Crystals of two elements: mean nearest-neighbour distance and density

Using optB88-vdW as implemented in SIESTA 5.4.2, the mean nearest-neighbour distance and density of 10 crystals of two elements were calculated. The results are shown below. Unlike the other columns, the mean atomic mass comes from the formula alone and not from the calculations.

| crystal | structure | mean atomic mass (u) | mean nearest-neighbour distance (Å) | density (g/cm³) |
|---|---|---|---|---|
| GeTe | zinc blende | 100.1 | 2.9464 | 4.222 |
| KBr | rock salt | 59.5 | 3.2742 | 2.815 |
| FeCl3 | R-3 | 40.5 | 2.4003 | 2.915 |
| NbAl5 | P6_322 | 38.0 | 2.8246 | 3.769 |
| MgCl2 | R-3m | 31.7 | 2.5311 | 2.345 |
| Ta3Nb5 | Pmmm | 125.9 | 2.8578 | 11.536 |
| H5C7 | P2_1 | 7.4 | 1.1666 | 1.351 |
| HfCl4 | P2/c | 64.1 | 2.3836 | 3.991 |
| LiZn | Fd-3m | 36.2 | 2.6426 | 4.227 |
| BP | P6_3/mmc | 20.9 | 1.8789 | 2.120 |

As a rule, though with some exceptions, the crystals with the larger mean nearest-neighbour distances also have the higher mean atomic masses. Not every pair follows the pattern. For NbAl5 and HfCl4, the mean nearest-neighbour distances are 2.8246 Å and 2.3836 Å, so NbAl5 has the larger mean nearest-neighbour distance, yet the mean atomic masses are 38.0 u and 64.1 u, and the mean atomic mass of NbAl5 is the lower one. The tendency is broken again by KBr and Ta3Nb5. With 3.2742 Å, the mean nearest-neighbour distance of KBr is larger than the 2.8578 Å of Ta3Nb5, whereas its mean atomic mass is lower, at 59.5 u compared with 125.9 u. The mean nearest-neighbour distance is largest for KBr and smallest for H5C7, with values of 3.2742 Å and 1.1666 Å. With mean nearest-neighbour distances of 2.8246 Å and 2.8578 Å, NbAl5 and Ta3Nb5 are almost alike in this respect, yet their mean atomic masses of 38.0 u and 125.9 u are clearly apart.